# Results for scandium vacancies: maximum shift of a host atom, defect formation energy and maximum gap near the Fermi level

The table below lists the maximum shift of a host atom, defect formation energy and maximum gap near the Fermi level of 11 scandium vacancies, as calculated with r2SCAN in VASP 6.6.1.

```
crystal    crystal structure                                      defect  max. shift of a host atom (Å)  defect formation energy (eV)  max. gap near the Fermi level (eV)
ScZrAgSe4               Imma                Sc vacancy, cell of 27 atoms                           0.15                          7.21                               0.616
Sc3C2F                 P-3m1  Sc vacancy (6-fold site), cell of 23 atoms                           0.08                          8.87                               0.350
ScAlN2                    Cm  Sc vacancy (site 3 of 3), cell of 35 atoms                           0.20                          9.09                               1.170
YScInN3                 Imm2                Sc vacancy, cell of 29 atoms                           0.26                          9.33                               1.812
Sc3AlN4                 C2/m  Sc vacancy (site 1 of 2), cell of 31 atoms                           0.20                          9.61                               1.219
ScAl2InN4               P3m1                Sc vacancy, cell of 31 atoms                           0.21                          9.69                               0.949
Sc5GaN6                 C2/m  Sc vacancy (site 3 of 3), cell of 35 atoms                           0.22                          9.72                               1.193
Y2ScAlN4                 R3m                Sc vacancy, cell of 31 atoms                           0.14                          9.91                               0.491
ScGaN2                  P3m1                Sc vacancy, cell of 35 atoms                           0.23                         10.06                               0.768
Sc2SO2              P6_3/mmc                Sc vacancy, cell of 29 atoms                           0.23                         11.84                               2.418
ScInO3                   R-3                Sc vacancy, cell of 39 atoms                           0.29                         14.24                               2.934
```

The largest maximum shift of a host atom in this set belongs to the Sc vacancy in ScInO3 (0.29 Å), and the smallest maximum shift of a host atom belongs to the Sc vacancy in Sc3C2F (0.08 Å). Comparing the columns shows that a larger maximum shift of a host atom mostly accompanies a larger maximum gap near the Fermi level, even if the pattern has exceptions. A counterexample appears with the Sc vacancy in Sc3AlN4 and the Sc vacancy in ScGaN2: with 1.219 eV against 0.768 eV, the Sc vacancy in Sc3AlN4 has the larger maximum gap near the Fermi level, and still its maximum shift of a host atom is smaller, at 0.20 Å compared with 0.23 Å. The 3 crystals that contain indium have a mean maximum shift of a host atom of 0.25 Å, while the remaining crystals average 0.18 Å. The defects are neutral, and their energies refer to atoms exchanged with the pure elements.